Density, volume per atom and formation energy in a set of crystals that contain rhenium

This table presents the density, volume per atom and formation energy of 6 crystals that contain rhenium. The values were computed with PET-MAD-S 1.6+D3(BJ) using UPET.

```
crystal    structure  density (g/cm³)  volume per atom (Å³)  formation energy (eV/atom)
TaReMo2S8       Pmm2            6.254                  18.0                       -1.05
NbReMo2S8       Imm2            5.571                  18.1                       -1.05
NbReMo2S8         Pm            5.590                  18.0                       -1.03
NbReMoS6          Cm            5.785                  18.1                       -1.02
Re3S4Cl          P-1            7.387                  20.3                       -0.77
Re3Se4Cl         P-1            8.532                  22.1                       -0.58
```

At the upper end of the range of densities stands Re3Se4Cl with 8.532 g/cm³, and at the lower end NbReMo2S8 (Imm2) with 5.571 g/cm³. As a rule, those crystals whose formation energy is higher also have a density that is higher. Not every pair follows the trend. NbReMo2S8 (Pm), whose formation energy is higher than that of TaReMo2S8 (-1.03 eV/atom versus -1.05 eV/atom), has a density of 5.590 g/cm³, which is lower than the 6.254 g/cm³ found for TaReMo2S8.